## Results for bromine-doped crystals: change in volume per atom and distance to the site's neighbours

This table gives the change in volume per atom and distance to the site's neighbours of 11 bromine-doped crystals. All values were calculated with MACE-MPA-0+D3(BJ) using MACE.

```
crystal     crystal structure                                                                defect  change in volume (%)  mean distance to neighbours (Å)
SrCl2                fluorite                                            Br-doped, cell of 24 atoms                  1.12                           3.0708
Cd8Te3Se5                  Cm                                            Br-doped, cell of 32 atoms                  1.04                           2.9289
Cs2NaLaCl6              Fm-3m                                            Br-doped, cell of 30 atoms                  0.83                           2.8741
HfSe2               CdI2 type  Br-doped, −0.5% biaxial strain in the (0001) plane, cell of 27 atoms                  1.68                           2.8109
GaIn3TeSe3               P3m1                                            Br-doped, cell of 32 atoms                 −0.51                           2.8037
GaInSeS                  P3m1                                            Br-doped, cell of 32 atoms                  0.41                           2.7946
ZrTiS4                  P-3m1                                            Br-doped, cell of 24 atoms                  1.07                           2.7725
MoTeS                   P-3m1                                            Br-doped, cell of 24 atoms                  3.85                           2.6718
W3MoSe7S                 P3m1                                            Br-doped, cell of 48 atoms                  1.15                           2.6346
Ga4Se3S                  P3m1                                            Br-doped, cell of 32 atoms                  0.24                           2.5980
SiSnS4                  P-4m2                                            Br-doped, cell of 24 atoms                  2.51                           2.4539
```

The changes in volume per atom show no clear dependence on the distances to the site's neighbours in this table. Br-doped HfSe2 and Br-doped GaIn3TeSe3 have nearly the same distance to the site's neighbours (2.8109 Å and 2.8037 Å), but clearly different changes in volume per atom (1.68 % and −0.51 %).